Below are the calculated transverse speed of sound, Young's modulus and elastic constant C11 of 7 crystals that contain lead. All values come from PET-OMat-S calculations in UPET 0.3.1.

| crystal | transverse speed of sound (km/s) | Young's modulus (GPa) | C11 (GPa) |
|---|---|---|---|
| Sc3PbC (Pm-3m) | 3.5 | 181 | 208.8 |
| Si3Pb3N8 (P-6) | 2.7 | 131 | 163.6 |
| Si2Ge3Pb (P3m1) | 2.3 | 73 | 91.2 |
| SiSn2Pb (R3m) | 1.9 | 52 | 68.6 |
| Ge2SnPb2C (I-4m2) | 1.8 | 61 | 80.7 |
| HfGe5Pb4 (I-4) | 1.3 | 31 | 51.6 |
| GdYPt2Pb2 (R3m) | 1.1 | 41 | 97.7 |

Sc3PbC shows the highest transverse speed of sound in the table, 3.5 km/s, while GdYPt2Pb2 shows the lowest, 1.1 km/s. The transverse speed of sound and the Young's modulus tend to rise together: a higher transverse speed of sound usually comes with a higher Young's modulus. The tendency fails for SiSn2Pb and Ge2SnPb2C. Although SiSn2Pb has the higher transverse speed of sound, 1.9 km/s against 1.8 km/s, its Young's modulus of 52 GPa is lower than the 61 GPa of Ge2SnPb2C.